Calculated density of states near the Fermi level and maximum atomic spin moment for a set of point defects in crystals that contain iron

We report the density of states near the Fermi level and maximum atomic spin moment of 13 point defects in crystals that contain iron. All values were obtained from PBE calculations performed with SIESTA 5.4.2. The geometries used here were obtained from an earlier relaxation with PBEsol.

| crystal | crystal structure | defect | DOS within 0.4 eV of the Fermi level (states/eV per atom) | max. spin moment of an atom (μB) |
|---|---|---|---|---|
| MnFeCo3Ni3 | P4mm | 16.7% Ir | 1.1 | 2.69 |
| Fe2Co3Ni3 | P4mm | 16.7% Pt | 0.8 | 2.78 |
| Fe2CoNi | Pmmm | 25% Ru | 1.2 | 2.36 |
| Li2FeCl4 | Cmmm | Cl-on-Li antisite, cell of 28 atoms | 0.4 | 3.78 |
| FeNi3 | I4/mmm | 20% Cu | 1.0 | 2.83 |
| FePd | R-3m | 25% Ni | 0.9 | 2.82 |
| Sr2FeClO3 | P4/nmm | 16.7% N | 0.3 | 3.59 |
| Al3FeCo2Ni2 | I4mm | Ni vacancy, cell of 31 atoms | 0.6 | 2.75 |
| Al2FeB6 | C2/m | B-on-Al antisite, cell of 27 atoms | 0.3 | 1.98 |
| Fe2CoNiB4 | Pm | 25% Ga | 0.5 | 0.23 |
| FeCoNi | I4mm | 11.1% Zn | 1.0 | 2.58 |
| MnFe2Ni9 | P4/mmm | 11.1% Au | 0.7 | 3.50 |
| Fe3PdN | Pm-3m | 25% O | 0.8 | 2.62 |

The largest maximum atomic spin moment in the table, 3.78 μB, belongs to the Cl-on-Li antisite in Li2FeCl4, and the smallest, 0.23 μB, to Fe2CoNiB4 with 25% Ga. No consistent trend connects the density of states near the Fermi level with the maximum atomic spin moment in the present data. Crystals that contain cobalt, 6 in number, show a mean maximum atomic spin moment of 2.23 μB, whereas the others show a mean of 3.02 μB.